The effective electron mass and elastic constant C44 of 9 crystals that contain oxygen were determined by PBEsol calculations in VASP 6.6.1 and are presented below.

```
crystal	electron mass (mₑ)	C44 (GPa)
SiGeO4 (F-43m)	0.48	63.9
Cs2Pb2O3 (R-3m)	0.31	7.7
BaSrTi2O6 (P4/mmm)	0.55	118.1
NiSb2O6 (P-31m)	0.26	59.2
YScAl2O6 (P4/mmm)	0.66	129.0
Al6TeO12 (R-3)	0.54	145.9
SrZrO3 (cubic perovskite)	0.49	74.5
Ga3InCd2O8 (R-3m)	0.18	46.7
Ga2O3 (R-3c)	0.22	80.2
```

The largest effective electron mass in the table, 0.66 mₑ, belongs to YScAl2O6, and the smallest, 0.18 mₑ, to Ga3InCd2O8. A higher elastic constant C44 is, for the most part, accompanied by a larger effective electron mass. A counterexample is given by Ga2O3 and SiGeO4. With an elastic constant C44 of 80.2 GPa, Ga2O3 exceeds SiGeO4 (63.9 GPa) in this respect, but its effective electron mass, 0.22 mₑ, is smaller than the 0.48 mₑ found for SiGeO4.